### Change in volume per atom, substitution energy and maximum atomic spin moment of point defects in crystals that contain silicon

Calculated values of change in volume per atom, substitution energy and maximum atomic spin moment for 6 point defects in crystals that contain silicon follow. All runs used r2SCAN in the unnamed plane-wave code.

| crystal | crystal structure | defect | change in volume (%) | substitution energy (eV) | max. spin moment of an atom (μB) |
|---|---|---|---|---|---|
| WMoSi2Ge2 | Amm2 | Mn-doped, cell of 36 atoms | -0.6 | 0.800 | 2.02 |
| WSi2 | I4/mmm | V-doped, cell of 27 atoms | 1.0 | 1.722 | 1.24 |
| SiC | zinc blende | Mg-doped, cell of 54 atoms | 1.3 | 4.316 | 0.21 |
| MgSiO3 | R-3 | Ga-doped, cell of 40 atoms | 2.0 | 5.205 | 0.10 |
| UOs2Si2 | I4/mmm | Bi-doped, cell of 40 atoms | 2.2 | 3.698 | 2.21 |
| SiO2 | C2/c | Yb-doped, cell of 36 atoms | 7.4 | 3.360 | 1.12 |

Where the maximum atomic spin moment is larger, the substitution energy is mostly lower. Compare Bi-doped UOs2Si2 and V-doped WSi2: the maximum atomic spin moment is 2.21 μB against 1.24 μB, the substitution energy 3.698 eV against 1.722 eV, so Bi-doped UOs2Si2 combines a larger maximum atomic spin moment with a substitution energy that is higher. The substitution energy is highest for Ga-doped MgSiO3 (5.205 eV) and lowest for Mn-doped WMoSi2Ge2 (0.800 eV). Defect energies are given for neutral defects, with atoms exchanged with the pure elements.